# Formation energy, mean nearest-neighbour distance and density in a set of crystals that contain strontium

This table collects PET-MAD-S 1.6 results for the formation energy, mean nearest-neighbour distance and density of 10 crystals that contain strontium. I performed the calculations with UPET 0.3.1. Note on the mass column: these values follow from the formulas and were not computed.

\begin{tabular}{lrrrrr}
\hline
crystal & structure & mean atomic mass (u) & formation energy (eV/atom) & mean nearest-neighbour distance (Å) & density (g/cm³) \\
\hline
SrSi6N8 & Imm2 & 24.5 & -1.32 & 1.776 & 3.475 \\
SrAlGa & P-6m2 & 61.4 & -0.47 & 2.848 & 3.878 \\
SrMg2Pb & P4/mmm & 85.9 & -0.10 & 3.301 & 4.710 \\
SrZn2Si2 & Imm2 & 54.9 & -0.27 & 2.640 & 4.808 \\
BaSrSn2Se6 & Imm2 & 93.6 & -1.08 & 2.786 & 5.363 \\
SrZrGaSb & Amm2 & 92.6 & -0.54 & 2.906 & 5.645 \\
SrHgF3 & R3c & 69.0 & -2.80 & 2.431 & 6.042 \\
SrCu2Sb2 & P-3m1 & 91.6 & -0.35 & 2.735 & 6.136 \\
SrIn3 & P6\_3/mmc & 108.0 & -0.44 & 3.206 & 6.223 \\
SrLa4HgSe8 & I-4 & 105.4 & -2.01 & 2.975 & 6.432 \\
\hline
\end{tabular}

In terms of density, SrLa4HgSe8 (6.432 g/cm³) and SrSi6N8 (3.475 g/cm³) mark the two ends of the set. As a rule, though not without exceptions, the crystals with a higher mean atomic mass are also those whose density is higher.

An exception: BaSrSn2Se6 has a higher mean atomic mass than SrHgF3 (93.6 u against 69.0 u), yet its density of 5.363 g/cm³ is lower than the 6.042 g/cm³ of SrHgF3. For BaSrSn2Se6, the volume per atom is 29.0 Å³, compared with 19.0 Å³ for SrHgF3. As density is mean atomic mass over volume per atom, this larger volume explains why BaSrSn2Se6 is the less dense crystal even though its atoms are heavier.